The following table gives density of states near the Fermi level and substitution energy for 7 vanadium-doped crystals that contain boron, as calculated by VASP at the r2SCAN level.

| crystal | crystal structure | defect | DOS within 0.4 eV of the Fermi level (states/eV per atom) | substitution energy (eV) |
|---|---|---|---|---|
| W2B | I4/mcm | V-doped, cell of 24 atoms | 0.500 | -0.83 |
| MoB2 | R-3m | V-doped, cell of 24 atoms | 0.302 | -0.68 |
| WB2 | P6_3/mmc | V-doped, cell of 48 atoms | 0.255 | -1.40 |
| MnB2 | P6/mmm | V-doped, cell of 24 atoms | 0.229 | -0.80 |
| HfTiB4 | P6/mmm | V-doped, cell of 24 atoms | 0.175 | 1.22 |
| ZrB2 | P6/mmm | V-doped, cell of 24 atoms | 0.172 | 1.78 |
| HfB2 | P6/mmm | V-doped, cell of 24 atoms | 0.162 | 1.63 |

Substitution energy and density of states near the Fermi level tend to move in opposite directions across the table. One exception: substitution energy is -0.83 eV for V-doped W2B and -1.40 eV for V-doped WB2, while density of states near the Fermi level is 0.500 states/eV per atom for V-doped W2B and 0.255 states/eV per atom for V-doped WB2, so the density of states near the Fermi level of V-doped W2B is higher despite its higher substitution energy. Substitution energy: maximum 1.78 eV for V-doped ZrB2, minimum -1.40 eV for V-doped WB2. Neutral defects only. Atoms added or removed are exchanged with the pure elements.